# The band gap, electron affinity and ionisation energy of films with (10-10) faces

For this report I calculated the band gap, electron affinity and ionisation energy of 10 films with (10-10) faces, using LDA in CP2K 2026.2, and the results are gathered in the table below. The geometries come from an earlier relaxation with PBEsol.

```
crystal          crystal structure              film  band gap (eV)  electron affinity (eV)  ionisation energy (eV)
KTlCl2(10-10)                P-3m1            15.0 Å           3.44                   2.888                    6.33
MgO(10-10)                P6_3/mmc            12.1 Å           3.06                   2.505                    5.57
AlN(10-10)                wurtzite             8.1 Å           2.66                   3.230                    5.89
SiC(10-10)                  P6_3mc  10.7 Å, H-capped           2.62                   2.331                    4.95
SnC(10-10)                wurtzite  15.4 Å, H-capped           2.12                   2.289                    4.41
AlInO3(10-10)             P6_3/mmc             8.5 Å           1.28                   4.795                    6.07
GaSb(10-10)               wurtzite             3.7 Å           1.18                   3.903                    5.09
GaAs(10-10)               wurtzite            13.9 Å           0.70                   4.213                    4.92
Pb3Te2Se(10-10)              P-3m1            15.5 Å           0.48                   4.278                    4.75
InAs(10-10)               wurtzite            14.9 Å           0.35                   4.580                    4.93
```

On the whole, crystals with a larger band gap have a smaller electron affinity, although the pattern is not perfect. One exception concerns KTlCl2(10-10) and SnC(10-10). The band gap is larger for KTlCl2(10-10) (3.44 eV) than for SnC(10-10) (2.12 eV), while the electron affinity of KTlCl2(10-10), at 2.888 eV, is larger than that of SnC(10-10), at 2.289 eV. The electron affinity is largest for AlInO3(10-10), at 4.795 eV, and smallest for SnC(10-10), at 2.289 eV.